**Computed band gap, mean nearest-neighbour distance, formation energy and density of crystals of space group P-4m2**

Here are 7 crystals of space group P-4m2. For each one we give the band gap, mean nearest-neighbour distance, formation energy and density, calculated with vdW-DF-cx in SIESTA 5.4.2.

```json
[
  {"crystal": "TaSiC2", "band gap (eV)": 0.00, "mean nearest-neighbour distance (Å)": 1.9746, "formation energy (eV/atom)": 0.01, "density (g/cm³)": 7.849},
  {"crystal": "TiSiC2", "band gap (eV)": 0.31, "mean nearest-neighbour distance (Å)": 1.9545, "formation energy (eV/atom)": -0.15, "density (g/cm³)": 3.505},
  {"crystal": "RbTiCuN2", "band gap (eV)": 1.00, "mean nearest-neighbour distance (Å)": 2.1994, "formation energy (eV/atom)": -0.85, "density (g/cm³)": 4.526},
  {"crystal": "Al3CuP2Te2", "band gap (eV)": 0.63, "mean nearest-neighbour distance (Å)": 2.4723, "formation energy (eV/atom)": -0.39, "density (g/cm³)": 3.963},
  {"crystal": "HfMoC2", "band gap (eV)": 0.00, "mean nearest-neighbour distance (Å)": 2.0562, "formation energy (eV/atom)": 0.03, "density (g/cm³)": 8.813},
  {"crystal": "NbGe2Sn", "band gap (eV)": 0.00, "mean nearest-neighbour distance (Å)": 2.5806, "formation energy (eV/atom)": 0.57, "density (g/cm³)": 5.338},
  {"crystal": "SiGe2Sn", "band gap (eV)": 0.00, "mean nearest-neighbour distance (Å)": 2.5134, "formation energy (eV/atom)": 0.07, "density (g/cm³)": 4.741}
]
```

Crystals with a larger band gap tend to have a lower density. RbTiCuN2 and TiSiC2 break the pattern. RbTiCuN2 has the larger band gap, at 1.00 eV against 0.31 eV. Its density, 4.526 g/cm³, is higher than the 3.505 g/cm³ of TiSiC2.